Using r2SCAN as implemented in VASP, we computed the outward shift of the neighbours and gap between filled and empty levels of 12 bromine vacancies, and the table shows them side by side.

| crystal | crystal structure | defect | mean outward shift of neighbours (Å) | gap between filled and empty levels (eV) |
|---|---|---|---|---|
| CsCaBr3 | P6_3/mmc | Br vacancy, cell of 29 atoms | -0.09 | 0.9 |
| Rb2TeBr6 | Fm-3m | Br vacancy, cell of 35 atoms | -0.29 | 0.8 |
| CaBr2 | – | Br vacancy, sheet, cell of 35 atoms | -0.02 | 1.4 |
| Cs2ScCoBr6 | P-3m1 | Br vacancy, cell of 29 atoms | -0.06 | 0.8 |
| Cs2PtBr6 | Fm-3m | Br vacancy, cell of 35 atoms | 0.05 | 0.9 |
| SrHBr | P4/nmm | Br vacancy, cell of 23 atoms | 0.00 | 0.6 |
| Cs2BrCl | P4/mmm | Br vacancy, cell of 31 atoms | -0.01 | 0.7 |
| K2BrCl | P4/mmm | Br vacancy, cell of 31 atoms | -0.01 | 0.6 |
| Na6BrClO2 | Fm-3m | Br vacancy, cell of 39 atoms | 0.01 | 0.1 |
| Li6BrClO2 | P4/mmm | Br vacancy, cell of 39 atoms | -0.04 | 0.8 |
| RbBr | rock salt | Br vacancy, cell of 31 atoms | 0.01 | 0.4 |
| AgBr | rock salt | Br vacancy, cell of 31 atoms | -0.83 | 0.0 |

No clear link between outward shift of the neighbours and gap between filled and empty levels emerges from these rows.